## Calculated densities of states near the Fermi level for crystals that contain niobium

The table lists 10 crystals that contain niobium with their densities of states near the Fermi level. We calculated these values with BLYP, using SIESTA. The crystal structures were relaxed beforehand with PBEsol. The mean atomic mass is not a computed result. It follows directly from the chemical formula.

```
crystal          DOS within 0.2 eV of the Fermi level (states/eV per atom)  mean atomic mass (u)
NbW3Si4 (Pmm2)                                                        0.42                  94.6
Ta2NbGe6 (C222)                                                       0.39                  99.0
HfNbO4 (P-4m2)                                                        0.66                  55.9
TiNb2Re (P2/m)                                                        1.01                 105.0
NbMoSi4 (Amm2)                                                        0.60                  50.2
NbVO4 (Cmmm)                                                          0.54                  34.6
NbHg6 (Fm-3m)                                                         0.87                 185.2
TiNbO4 (I-4m2)                                                        0.58                  34.1
ZrNbSi4 (Amm2)                                                        0.44                  49.4
HfNbSi4 (Amm2)                                                        0.44                  64.0
```

The density of states near the Fermi level and the mean atomic mass show no clear relation in this table. The density of states near the Fermi level reaches its maximum of 1.01 states/eV per atom for TiNb2Re. Its minimum, 0.39 states/eV per atom, belongs to Ta2NbGe6. Averaged over the 4 crystals that contain silicon, the density of states near the Fermi level is 0.47 states/eV per atom. The other crystals give a mean of 0.68 states/eV per atom.